**Calculated maximum zone-centre phonon frequency without LO shift and formation energy of crystals of three elements**

For 10 crystals of three elements, the maximum zone-centre phonon frequency without LO shift and formation energy were calculated with PET-MAD-S 1.6, using UPET 0.3.1, and are given below.

\begin{tabular}{lrr}
\hline
crystal & max. phonon at Γ, no LO shift (cm⁻¹) & formation energy (eV/atom) \\
\hline
ScTaC2 (P6\_3/mmc) & 659 & -0.7060 \\
Pb2IN (R-3m) & 327 & 0.0305 \\
SrGeF6 (Fm-3m) & 656 & -3.3178 \\
Mg5TeS4 (I-4m2) & 395 & -1.5312 \\
CdAg2Sn (Heusler) & 100 & 0.0812 \\
Cu5SeS4 (R3m) & 333 & -0.2761 \\
Li6AlPb5 (P3m1) & 303 & -0.2287 \\
ZnSn2H6 (I4/mmm) & 1544 & 0.5094 \\
GePbB12 (P4/mmm) & 1299 & 0.2210 \\
Sc5GeTe4 (I4/m) & 250 & -1.3006 \\
\hline
\end{tabular}

The highest maximum zone-centre phonon frequency without LO shift in the table, 1544 cm⁻¹, was found for ZnSn2H6. The lowest, 100 cm⁻¹, was found for CdAg2Sn. The formation energies did not follow the maximum zone-centre phonon frequencies without LO shift in any clear way. The maximum zone-centre phonon frequency without LO shift of ScTaC2, 659 cm⁻¹, was close to that of SrGeF6, 656 cm⁻¹. Their formation energies differed clearly, however: −0.7060 eV/atom against −3.3178 eV/atom.